The following table gives calculated values for 8 crystals of space group P4_2/nmc. The lattice parameter a and elastic constant C11 were computed with rVV10, and all runs were performed with the unnamed plane-wave code.

```
crystal  a (Å)  C11 (GPa)
HgI2      4.48         31
CdI2      4.43         32
MgI2      4.35         33
CuI2      4.02         38
ZnI2      4.20         47
SnS2      3.83         94
GeS2      3.54        135
SiS2      3.40        172
```

The elastic constant C11 ranges from 31 GPa for HgI2 to 172 GPa for SiS2. Where the lattice parameter a is larger, the elastic constant C11 is usually lower. This does not hold for ZnI2 and CuI2. The lattice parameter a is 4.20 Å for ZnI2 and 4.02 Å for CuI2, while the elastic constant C11 is 47 GPa and 38 GPa, so the elastic constant C11 of ZnI2 is higher. For the 3 entries that contain sulfur, the mean elastic constant C11 amounts to 134 GPa, as against 36 GPa for the remainder. Along SiS2 172 GPa, GeS2 135 GPa, SnS2 94 GPa, where a single element descends its group, each step brings a decrease in the elastic constant C11.